### Formation energy and band gap for a set of crystals that contain indium

PBEsol calculations in GPAW 26.7.0 gave the formation energy and band gap listed here for 6 crystals that contain indium.

| crystal | formation energy (eV/atom) | band gap (eV) |
|---|---|---|
| YIn2BiO6 (P-3m1) | -2.006 | 1.246 |
| Sc2AlIn2N5 (C2/m) | -0.939 | 1.501 |
| LuInAu2 (Heusler) | -0.708 | 0.000 |
| Ga5InAs6 (Pmm2) | -0.284 | 0.191 |
| InSb3Te4Se2 (Cm) | -0.197 | 0.000 |
| In2Ag5Au (C222) | -0.100 | 0.000 |

Where the band gap is larger, the formation energy tends to be lower. Sc2AlIn2N5 goes against this: its band gap is larger than that of YIn2BiO6 (1.501 eV against 1.246 eV), yet its formation energy is higher (-0.939 eV/atom against -2.006 eV/atom). PBEsol usually gives band gaps smaller than those measured.